Crystals of space group I-4m2 that contain oxygen, calculated mean nearest-neighbour distance and band gap

Using VASP with SCAN, we computed the mean nearest-neighbour distance and band gap of 6 crystals of space group I-4m2 that contain oxygen. The table gives the values. We did not compute the mean atomic mass. It was obtained from the chemical formula.

| crystal | mean nearest-neighbour distance (Å) | mean atomic mass (u) | band gap (eV) |
|---|---|---|---|
| Mg4CdO5 | 1.992 | 28.96 | 2.3 |
| ZrTiO4 | 1.984 | 33.85 | 2.6 |
| ZrHfSi2O8 | 1.704 | 37.82 | 5.4 |
| ZrGeO4 | 1.930 | 37.98 | 3.5 |
| ZrHfSiGeO8 | 1.761 | 41.54 | 5.4 |
| ZrHfGe2O8 | 1.817 | 45.25 | 4.8 |

The mean nearest-neighbour distance and the band gap mostly moved in opposite directions: where the mean nearest-neighbour distance was larger, the band gap was usually smaller. The mean band gap was 5.2 eV among the 3 crystals that contain hafnium and 2.8 eV among the rest.